Crystals that contain rubidium compared by band gaps

Using Elk 10.4.9 with AM05, we computed the band gaps of 8 crystals that contain rubidium. The table summarizes the results. Structural relaxation was done separately, with PBE. No calculation is needed for the mean atomic mass, which the formula fixes.

<table>
<tr><th>crystal</th><th>structure</th><th>band gap (eV)</th><th>mean atomic mass (u)</th></tr>
<tr><td>Rb4Br3Cl</td><td>Pm-3m</td><td>4.40</td><td>77.1</td></tr>
<tr><td>RbCl</td><td>rock salt</td><td>4.91</td><td>60.5</td></tr>
<tr><td>RbCl</td><td>CsCl type</td><td>4.76</td><td>60.5</td></tr>
<tr><td>RbF</td><td>rock salt</td><td>5.60</td><td>52.2</td></tr>
<tr><td>RbF</td><td>CsCl type</td><td>5.89</td><td>52.2</td></tr>
<tr><td>RbI</td><td>rock salt</td><td>3.85</td><td>106.2</td></tr>
<tr><td>RbBr</td><td>rock salt</td><td>4.27</td><td>82.7</td></tr>
<tr><td>CsRb</td><td>P4/mmm</td><td>0.00</td><td>109.2</td></tr>
</table>

Broadly, a higher mean atomic mass goes with a smaller band gap in this set. Of all entries, RbF (CsCl type) has the largest band gap, at 5.89 eV, and CsRb the smallest, at 0.00 eV. Down the group, the band gap falls at every step: RbF (rock salt) 5.60 eV, RbCl (rock salt) 4.91 eV, RbBr 4.27 eV, RbI 3.85 eV.

As is usual for AM05, the calculated band gaps are likely smaller than measured ones.